Crystals that contain germanium: calculated basal-plane lattice thermal conductivity at 300 K and maximum zone-centre phonon frequency without LO shift

For 10 crystals that contain germanium, we calculated the basal-plane lattice thermal conductivity at 300 K and maximum zone-centre phonon frequency without LO shift with r2SCAN, using the unnamed plane-wave code, and the results are collected in the table below. The mean atomic mass in the table is not a calculated result, but follows directly from the chemical formula.

```
crystal             basal-plane lattice thermal conductivity at 300 K (W/(m K))  max. phonon at Γ, no LO shift (cm⁻¹)  mean atomic mass (u)
GeSnO4 (I4_1md)                                                              14                                831.33                    43
Cd2GeSnAs4 (I-4)                                                              8                                251.93                    89
CdCu2GeTe4 (I-42m)                                                            6                                222.38                   103
ZnGeAs2 (I-42d)                                                              19                                271.61                    72
Si3Ge4Sn (R3m)                                                               44                                404.13                    62
CdGeP2 (I-42d)                                                               14                                382.50                    62
Ge11Sn3 (R3m)                                                                25                                281.04                    83
Cu2HgGeTe4 (I-42m)                                                            3                                221.34                   114
CuGeAsSe (R3m)                                                               15                                287.32                    73
Ge5SnN8 (R-3m)                                                               32                                828.08                    42
```

As a rule, though not without exceptions, a higher mean atomic mass goes along with a lower maximum zone-centre phonon frequency without LO shift in this set. The trend does not hold for GeSnO4 and Ge5SnN8. Although the mean atomic mass of GeSnO4, 43 u, is higher than that of Ge5SnN8, 42 u, its maximum zone-centre phonon frequency without LO shift is higher, at 831.33 cm⁻¹ against 828.08 cm⁻¹. The maximum zone-centre phonon frequency without LO shift ranges from 221.34 cm⁻¹ for Cu2HgGeTe4 up to 831.33 cm⁻¹ for GeSnO4.